The density, mean nearest-neighbour distance, shear modulus and bulk modulus of 6 crystals that contain titanium were computed at the Buckingham level with LAMMPS. The table below gives the results.

```
crystal          density (g/cm³)  mean nearest-neighbour distance (Å)  shear modulus (GPa)  bulk modulus (GPa)
TiO2 (fluorite)              4.8                               2.0812               121.62              269.05
TiO2 (P4_2/mnm)              4.4                               1.9271               116.47              237.29
TiO2 (rutile)                4.4                               1.9271               116.47              237.29
TiO2 (C2/m)                  3.7                               1.8849                52.57              184.09
TiO2 (I4_1/amd)              3.9                               1.9275                58.64              176.43
TiO2 (Fd-3m)                 1.7                               1.8380                10.66               80.66
```

Of all entries, TiO2 (fluorite) gave the highest density (4.8 g/cm³) and TiO2 (Fd-3m) the lowest (1.7 g/cm³).